### Computed net spin moment per atom and band gap of crystals that contain sodium

For 8 crystals that contain sodium, the net spin moment per atom and band gap given below were computed with the unnamed plane-wave code at the r2SCAN level. All calculations were performed on structures previously relaxed at the PBE level. The mean atomic mass is not a computed quantity but follows directly from the chemical formula.

```
crystal      structure  mean atomic mass (u)  net moment per atom (μB)  band gap (eV)
Cs2NaMoF6        Fm-3m                    50                       0.3            3.1
Na3LiFe4O8          P1                    27                       0.0            2.6
NaNdS2            R-3m                    58                       0.8            1.3
Na2FeO4           Cmcm                    24                       0.3            1.3
Na3LiFe4Se8         P1                    58                       0.0            1.1
NaFeO2            R-3m                    28                       1.2            1.0
NaVH3O             P-1                    15                       0.2            0.2
Ba3NaRu2O9    P6_3/mmc                    52                       0.3            0.0
```

Within this table, no clear relation between the net spin moment per atom and the band gap is apparent.